### The change in volume per atom and distance to the site's neighbours of point defects in crystals that contain aluminium

The table below lists the change in volume per atom and distance to the site's neighbours of 9 point defects in crystals that contain aluminium. All values were calculated with LDA using VASP 6.6.1.

```
crystal     crystal structure                      defect  change in volume (%)  mean distance to neighbours (Å)
Al2InN3                    Cm                      25% Si                 −3.10                           1.7906
Al4GaCuO8               F-43m  Mg-doped, cell of 28 atoms                  0.79                           2.0179
Al2Ga2InP5               Imm2                      10% Si                 −0.73                           2.2767
GaAlSb2                  P3m1                    11.1% Si                  0.22                           2.6265
TiNbAl2Ru4               R-3m                    12.5% Zn                 −0.09                           2.6319
GaAl3As4                  R3m  Pb-doped, cell of 32 atoms                  2.52                           2.6951
AlRh3                P6_3/mmc  Cd-doped, cell of 24 atoms                  1.50                           2.7116
AlAs                 wurtzite                      25% Pb                 10.24                           2.7677
Hf2Al3Au                 R-3m                    12.5% Zr                  0.31                           3.0944
```

The largest change in volume per atom in the table is found for AlAs with 25% Pb (10.24 %), and the smallest change in volume per atom for Al2InN3 with 25% Si (−3.10 %). The change in volume per atom and the distance to the site's neighbours are broadly related in the same sense, a larger change in volume per atom usually going with a larger distance to the site's neighbours. Comparison of Mg-doped Al4GaCuO8 with TiNbAl2Ru4 with 12.5% Zn shows a departure from this pattern. The change in volume per atom of Mg-doped Al4GaCuO8 is larger (0.79 % compared with −0.09 %), whereas its distance to the site's neighbours is smaller (2.0179 Å compared with 2.6319 Å).